**Calculated band gaps for crystals that contain chlorine**

In this exercise we look at 16 crystals that contain chlorine. Their band gaps were calculated with r2SCAN, using VASP, and are listed in the table. Before these calculations, the structures had been relaxed with another method, PBEsol. The mean atomic mass follows from the chemical formula alone and did not need any calculation.

```
crystal	structure	mean atomic mass (u)	band gap (eV)
Cs4WSnCl12	P4/mmm	70.0	0.00
PrBi2ClO4	P4/mmm	82.3	0.00
Rb4PCl	P-6m2	68.0	0.50
FePCl	Pmn2_1	40.8	0.87
Cs2Sn2Br3Cl3	P4mm	84.9	0.93
CsRbIn2BrCl5	Imm2	70.5	1.34
CdBiClO2	Cmcm	77.8	1.99
Sr2NCl	R-3m	56.2	2.15
PbBiClO2	Cmcm	96.7	2.40
K2TiCl6	Fm-3m	37.6	2.40
K3Sb2Cl9	P321	48.6	2.63
Cs4ZnHgCl8	Pm	77.2	3.59
PbCl2	fluorite	92.7	3.79
Cs2NaLaBr2Cl4	I4/mmm	72.9	5.22
CsRbCl2	P-3m1	72.3	5.62
Cs2Ca2BrCl5	Cmmm	60.3	5.84
```

For these crystals, the band gap does not follow the mean atomic mass in any clear way.